We calculated the volume per atom, formation energy and density of states near the Fermi level of 15 crystals that contain nitrogen with r2SCAN+D3(BJ), using the unnamed plane-wave code. The results are shown in the table below. The column with the mean atomic mass is different from the others, because it depends only on the formula and not on any calculation.

```json
[
  {"crystal": "GaBSbN", "structure": "P-6m2", "volume per atom (Å³)": 18.96, "formation energy (eV/atom)": 0.596, "DOS within 0.2 eV of the Fermi level (states/eV per atom)": 0.05, "mean atomic mass (u)": 54.1},
  {"crystal": "Al2In2As3N", "structure": "Amm2", "volume per atom (Å³)": 21.45, "formation energy (eV/atom)": -0.379, "DOS within 0.2 eV of the Fermi level (states/eV per atom)": 0.09, "mean atomic mass (u)": 65.3},
  {"crystal": "Al2InAsN2", "structure": "P3m1", "volume per atom (Å³)": 15.65, "formation energy (eV/atom)": -0.481, "DOS within 0.2 eV of the Fermi level (states/eV per atom)": 0.10, "mean atomic mass (u)": 45.3},
  {"crystal": "AlB3SbN3", "structure": "Pmm2", "volume per atom (Å³)": 12.79, "formation energy (eV/atom)": -0.033, "DOS within 0.2 eV of the Fermi level (states/eV per atom)": 0.11, "mean atomic mass (u)": 27.9},
  {"crystal": "ScB3N4", "structure": "Imm2", "volume per atom (Å³)": 10.56, "formation energy (eV/atom)": -0.552, "DOS within 0.2 eV of the Fermi level (states/eV per atom)": 0.13, "mean atomic mass (u)": 16.7},
  {"crystal": "CaGaN", "structure": "P4/nmm", "volume per atom (Å³)": 15.59, "formation energy (eV/atom)": -0.917, "DOS within 0.2 eV of the Fermi level (states/eV per atom)": 0.14, "mean atomic mass (u)": 41.3},
  {"crystal": "NbMo3C2N2", "structure": "P3m1", "volume per atom (Å³)": 10.33, "formation energy (eV/atom)": -0.479, "DOS within 0.2 eV of the Fermi level (states/eV per atom)": 0.27, "mean atomic mass (u)": 54.1},
  {"crystal": "Sc2VN3", "structure": "P-3m1", "volume per atom (Å³)": 10.13, "formation energy (eV/atom)": -1.918, "DOS within 0.2 eV of the Fermi level (states/eV per atom)": 0.27, "mean atomic mass (u)": 30.5},
  {"crystal": "Zr3CN2", "structure": "P-3m1", "volume per atom (Å³)": 12.29, "formation energy (eV/atom)": -1.745, "DOS within 0.2 eV of the Fermi level (states/eV per atom)": 0.29, "mean atomic mass (u)": 52.3},
  {"crystal": "MoN", "structure": "P6_3/mmc", "volume per atom (Å³)": 9.89, "formation energy (eV/atom)": -0.556, "DOS within 0.2 eV of the Fermi level (states/eV per atom)": 0.35, "mean atomic mass (u)": 55.0},
  {"crystal": "Ti3CN2", "structure": "P-3m1", "volume per atom (Å³)": 9.57, "formation energy (eV/atom)": -1.733, "DOS within 0.2 eV of the Fermi level (states/eV per atom)": 0.37, "mean atomic mass (u)": 30.6},
  {"crystal": "Hf2TiTaN2", "structure": "Amm2", "volume per atom (Å³)": 13.93, "formation energy (eV/atom)": -1.315, "DOS within 0.2 eV of the Fermi level (states/eV per atom)": 0.38, "mean atomic mass (u)": 102.3},
  {"crystal": "ZrHf2TiN2", "structure": "Amm2", "volume per atom (Å³)": 14.62, "formation energy (eV/atom)": -1.404, "DOS within 0.2 eV of the Fermi level (states/eV per atom)": 0.41, "mean atomic mass (u)": 87.3},
  {"crystal": "Hf4N3", "structure": "I4/mmm", "volume per atom (Å³)": 13.11, "formation energy (eV/atom)": -1.681, "DOS within 0.2 eV of the Fermi level (states/eV per atom)": 0.42, "mean atomic mass (u)": 108.0},
  {"crystal": "Hf2TiMoN2", "structure": "Amm2", "volume per atom (Å³)": 13.57, "formation energy (eV/atom)": -1.191, "DOS within 0.2 eV of the Fermi level (states/eV per atom)": 0.47, "mean atomic mass (u)": 88.1}
]
```

Comparing any two crystals in the table, the one with the higher formation energy will usually have the lower density of states near the Fermi level. This is a general pattern rather than a rule without exceptions. One exception is given by Hf2TiMoN2 and Sc2VN3, with values of formation energy of -1.191 eV/atom and -1.918 eV/atom and values of density of states near the Fermi level of 0.47 states/eV per atom and 0.27 states/eV per atom. Here the crystal with the higher formation energy, Hf2TiMoN2, has the higher density of states near the Fermi level. It helps to compare groups. Among the 4 crystals that contain hafnium, the density of states near the Fermi level averages 0.42 states/eV per atom, whereas the remaining crystals average 0.20 states/eV per atom. The density of states near the Fermi level spans a range from 0.05 states/eV per atom for GaBSbN up to 0.47 states/eV per atom for Hf2TiMoN2. These are the lowest and highest values in the table.